This table reports calculated electronic permittivity, band gap and maximum zone-centre phonon frequency without LO shift for 15 crystals of space group I-4m2. The calculations were made with PBEsol in the unnamed plane-wave code.

```
crystal      electronic relative permittivity  band gap (eV)  max. phonon at Γ, no LO shift (cm⁻¹)
AlGa2In2P5                             10.380          1.323                                   431
Mg2Zn2CdTe5                             7.457          1.337                                   293
MgZn4Te5                                8.248          1.358                                   294
AlGa4P5                                10.135          1.441                                   455
Be4CdTe5                                7.881          1.639                                   516
SiGeSn2O8                               4.289          1.653                                   946
TiSiO4                                  5.007          2.151                                   793
ZrTiO4                                  5.579          2.254                                   655
HfTiO4                                  5.421          2.256                                   675
Mg2Zn3SeS4                              5.398          2.297                                   395
TiSnO4                                  5.348          2.405                                   760
LuScV2O8                                4.800          2.745                                   924
Ti2SiGeO8                               5.949          2.777                                   969
Li2MgZrO4                               4.038          3.122                                   539
LuScNb2O8                               4.499          3.587                                   923
```

A larger band gap usually goes with a lower electronic permittivity in this table. Ti2SiGeO8 does not fit this tendency: its band gap is larger than that of SiGeSn2O8 (2.777 eV against 1.653 eV), yet its electronic permittivity is higher (5.949 against 4.289).